We calculated the formation energy and Fermi velocity of 13 crystals that contain tungsten with LDA, using the unnamed code. The results are given in the table. The column for mean atomic mass is derived from the formula alone.

```
crystal  structure  formation energy (eV/atom)  mean atomic mass (u)  mean Fermi velocity (×10⁵ m/s)
WN       rock salt                       -0.09                  98.9                           8.564
WN       NiAs type                       -0.61                  98.9                           8.329
WMo           Cmme                        0.00                 139.9                           7.484
WN         WC type                       -0.49                  98.9                           7.346
TaW           Cmmm                       -0.08                 182.4                           7.142
Nb2W         P-3m1                       -0.05                 123.2                           5.394
WN        wurtzite                       -0.41                  98.9                           4.123
Ru2W         P-3m1                        0.24                 128.7                           3.915
Al2NiW     Heusler                       -0.04                  74.1                           3.860
AgW3          P2/m                        0.44                 164.8                           3.847
ZrWSiN         R3m                       -0.67                  79.3                           3.559
HfWN2        P-6m2                       -1.27                  97.6                           2.850
VWN2          P3m1                       -0.80                  65.7                           2.036
```

The formation energy ranges from -1.27 eV/atom for HfWN2 to 0.44 eV/atom for AgW3. There is a tendency for the mean atomic mass to increase with the formation energy. Compare Al2NiW and WN (NiAs type). The formation energy is -0.04 eV/atom for Al2NiW and -0.61 eV/atom for WN (NiAs type). The mean atomic mass of Al2NiW, 74.1 u, is nevertheless lower than that of WN (NiAs type), 98.9 u. A second deviation occurs for Ru2W and TaW. Although the formation energy of Ru2W is higher (0.24 eV/atom against -0.08 eV/atom), its mean atomic mass is lower (128.7 u against 182.4 u). For the 7 crystals that contain nitrogen, the mean formation energy is -0.62 eV/atom, against 0.08 eV/atom for the rest.